Computed volume per atom and formation energy of selected crystals that contain arsenic

The volume per atom and formation energy of 10 crystals that contain arsenic were obtained from PET-OMat-S calculations performed with UPET and are collected in the table. The column for the mean atomic mass is given by the formula and does not depend on the calculations.

```
crystal      structure  mean atomic mass (u)  volume per atom (Å³)  formation energy (eV/atom)
SrMnAuAs2        I-4m2                  97.9                 22.22                      -0.513
Al8Sb3As5           Cm                  59.7                 25.95                      -0.326
AlIn4As4P         Imm2                  81.7                 27.59                      -0.278
Ga2In3As5          R3m                  85.9                 27.36                      -0.248
MgCdGe2As4         I-4                  72.7                 25.95                      -0.169
MgCuAsBr        P4/mmm                  60.7                 20.13                      -0.286
B4AsPN2            R3m                  22.1                  9.33                      -0.078
In2SbAs          F-43m                 106.6                 33.09                      -0.154
Al2In2SbAs3        R3m                  78.8                 27.96                      -0.255
Hf2Ni8AsP3        Amm2                  71.0                 12.43                      -0.707
```

Of all entries, In2SbAs has the largest volume per atom and B4AsPN2 the smallest, with 33.09 Å³ and 9.33 Å³ respectively. Crystals with a higher mean atomic mass tend to have a larger volume per atom as well. SrMnAuAs2 goes against this: its mean atomic mass is higher than that of Al2In2SbAs3 (97.9 u against 78.8 u), yet its volume per atom is smaller (22.22 Å³ against 27.96 Å³). The mean volume per atom is 29.00 Å³ for the 4 crystals that contain indium and 19.34 Å³ for those that do not.